The table reports outward shift of the neighbours, defect formation energy and gap between filled and empty levels for 15 point defects in crystals that contain mercury. These values were not measured but calculated, with r2SCAN in VASP.

```
crystal      crystal structure                                                      defect  mean outward shift of neighbours (Å)  defect formation energy (eV)  gap between filled and empty levels (eV)
TiHg4GeSe8                  C2                  Se vacancy (site 3 of 4), cell of 27 atoms                                 -0.67                           1.9                                      1.21
Cd5HgS6                   P3m1           Hg-on-Cd antisite (site 4 of 5), cell of 36 atoms                                  0.02                           1.2                                      0.99
Mg2CdHgTe4                  Pm                         Te-on-Hg antisite, cell of 32 atoms                                  0.21                           1.8                                      0.94
ZnHgS2                     R3m                         Hg-on-Zn antisite, cell of 28 atoms                                  0.19                           1.4                                      0.69
Zn2HgSeS2                 P3m1  Zn-on-Hg antisite (next to 1 S and 3 Se), cell of 36 atoms                                 -0.18                          -1.6                                      0.55
HgTe                  wurtzite                                Te vacancy, cell of 35 atoms                                 -0.44                           1.7                                      0.24
Cd2HgTe2Se                P3m1                         Hg-on-Se antisite, cell of 24 atoms                                  0.16                           3.0                                      0.08
Hg2SeS                    P3m1                          S-on-Se antisite, cell of 36 atoms                                 -0.09                           0.1                                      0.00
MgHgTe2                    R3m                                Mg vacancy, cell of 27 atoms                                 -0.20                           3.9                                      0.00
Cd2Hg2Te3Se                R3m                 Cd vacancy (next to 4 Te), cell of 31 atoms                                 -0.24                           2.6                                      0.00
Hg2TeS                  P6_3mc         Hg vacancy (next to 1 S and 3 Te), cell of 31 atoms                                 -0.30                           1.2                                      0.00
Hg6Te3Se2S                P3m1           Hg-on-Se antisite (site 2 of 2), cell of 36 atoms                                  0.23                           1.7                                      0.00
KHgAs                 P6_3/mmc                                 K vacancy, cell of 23 atoms                                 -0.02                           2.5                                      0.00
MgHgTeSe                   R3m                                Mg vacancy, cell of 27 atoms                                 -0.02                           3.8                                      0.00
HgCdTe2                   P3m1                                Cd vacancy, cell of 35 atoms                                 -0.25                           2.5                                      0.00
```

Within this set, the outward shift of the neighbours cannot be inferred from the gap between filled and empty levels, as no clear trend connects the two. The largest outward shift of the neighbours in the table is found for the Hg-on-Se antisite in Hg6Te3Se2S (0.23 Å), and the smallest outward shift of the neighbours for the Se vacancy in TiHg4GeSe8 (-0.67 Å). Neutral defects are assumed throughout, and atoms added or removed are taken from or given to the pure elements.